This entry lists 10 crystals that contain hafnium together with their density, bulk modulus and Young's modulus, which I obtained from PET-OMat-S calculations in UPET 0.3.1. Mean atomic masses follow from the formulas and are given here only for comparison.

```
crystal	structure	mean atomic mass (u)	density (g/cm³)	bulk modulus (GPa)	Young's modulus (GPa)
Hf2NiPtSi4	Pm	90	9.99	152.38	140.70
Zr3Hf2In	P-6m2	124	8.93	92.59	112.14
HfC	rock salt	95	12.63	232.68	406.98
HfAlB4	Pmmm	41	7.41	199.44	335.45
HfIn2GeO7	Cm	54	6.15	116.69	105.02
Ba2Mg3Hf2Co2	P2/m	91	6.05	39.86	50.89
Hf2Nb4B4C	C2	71	8.67	196.44	326.39
Hf4NbN5	Immm	88	12.63	260.74	321.92
Sr2ZrHfO6	P4/mmm	54	6.26	157.41	233.86
Hf2Ti2ZnAu	Cm	119	10.71	114.38	134.63
```

HfC has the highest Young's modulus in the table, 406.98 GPa, and Ba2Mg3Hf2Co2 the lowest, 50.89 GPa. Crystals with a higher bulk modulus mostly have a higher Young's modulus as well, though not without exceptions. An exception I find is Hf4NbN5, whose bulk modulus (260.74 GPa) is higher than that of HfAlB4 (199.44 GPa) while its Young's modulus (321.92 GPa) is lower than that of HfAlB4 (335.45 GPa).